Densities in crystals of two elements, computed values

For 18 crystals of two elements, densities were computed using PBEsol in ABINIT, and the results are collected below. Mean atomic masses come from the formulas, not from the calculations.

| crystal | density (g/cm³) | mean atomic mass (u) |
|---|---|---|
| Si7C (R3m) | 2.474 | 26 |
| Li3Sb (Fm-3m) | 3.459 | 36 |
| Si3N4 (I-43d) | 3.469 | 20 |
| TiGe (zinc blende) | 4.176 | 60 |
| SO3 (R-3c) | 4.300 | 20 |
| InSi (wurtzite) | 4.550 | 71 |
| NaSn (P4/mmm) | 4.630 | 71 |
| NbSi2 (P6_222) | 5.737 | 50 |
| Sn3N4 (P6_3/m) | 5.856 | 59 |
| FeS (NiAs type) | 6.242 | 44 |
| Zn2Ge (antifluorite) | 6.444 | 68 |
| TcO2 (P2_1/c) | 6.907 | 43 |
| RbAu (CsCl type) | 7.127 | 141 |
| ZrSe (NiAs type) | 7.328 | 85 |
| TcO2 (fluorite) | 7.794 | 43 |
| SiPb (CsCl type) | 8.532 | 118 |
| LiAg3 (I4/mmm) | 8.554 | 83 |
| YbSe (rock salt) | 8.824 | 126 |

Broadly, where the mean atomic mass is higher, the density is higher too. InSi and TcO2 (fluorite) go against this: InSi has the higher mean atomic mass (71 u against 43 u), yet its density is lower, 4.550 g/cm³ against 7.794 g/cm³. Density is mean atomic mass over volume per atom. For InSi the atoms are heavier, but the volume per atom is 26.1 Å³ against 9.2 Å³ for TcO2 (fluorite). This larger volume makes InSi the less dense crystal. Of all entries, YbSe has the highest density (8.824 g/cm³) and Si7C the lowest (2.474 g/cm³).